## Volume per atom, formation energy and band gap of crystals that contain magnesium

The volume per atom, formation energy and band gap of 16 crystals that contain magnesium were calculated with rev-vdW-DF2 in VASP and are gathered in the table that follows.

| crystal | volume per atom (Å³) | formation energy (eV/atom) | band gap (eV) |
|---|---|---|---|
| MgGe3O4 (I4mm) | 14.521 | −1.527 | 1.8 |
| MgSn5Se6 (P4mm) | 27.419 | −0.420 | 0.0 |
| MgCu3O4 (I4mm) | 12.109 | −1.030 | 0.0 |
| MgO (P4/mmm) | 16.072 | −2.486 | 1.8 |
| MgSiAsP (R3m) | 22.698 | −0.132 | 0.0 |
| MgSnN2 (P3m1) | 14.250 | −0.384 | 0.0 |
| Mg3H4O5 (P-3m1) | 8.341 | −2.029 | 3.9 |
| MgGe2SnS5 (P3m1) | 21.027 | −0.586 | 0.1 |
| MgCu3S4 (P4mm) | 18.153 | −0.322 | 0.0 |
| MgPbS2 (Cm) | 23.891 | −0.900 | 0.9 |
| MgInH2N (P-6m2) | 18.881 | 0.474 | 0.0 |
| MgO (rock salt) | 9.406 | −2.974 | 4.8 |
| MgTiO3 (R-3) | 10.332 | −3.210 | 3.5 |
| MgAl2Se4 (R-3m) | 24.235 | −0.988 | 1.0 |
| Mg2CdSnSe4 (Pmm2) | 27.614 | −0.528 | 0.0 |
| Mg2CdCuO4 (P4mm) | 11.169 | −1.611 | 0.0 |

On the whole, the band gap runs against the formation energy. Where the formation energy is higher, the band gap is usually smaller. Not every pair follows it, however. For MgGe2SnS5 the formation energy is −0.586 eV/atom and for Mg2CdCuO4 it is −1.611 eV/atom, so MgGe2SnS5 has the higher formation energy, but its band gap of 0.1 eV is larger than the 0.0 eV found for Mg2CdCuO4. The 7 crystals that contain oxygen have a mean formation energy of −2.124 eV/atom, while the remaining ones average −0.421 eV/atom. The highest formation energy in the set belongs to MgInH2N (0.474 eV/atom), and the lowest belongs to MgTiO3 (−3.210 eV/atom). Calculations of this kind do not show whether all of these crystals can actually be made, and some of them exist only on paper.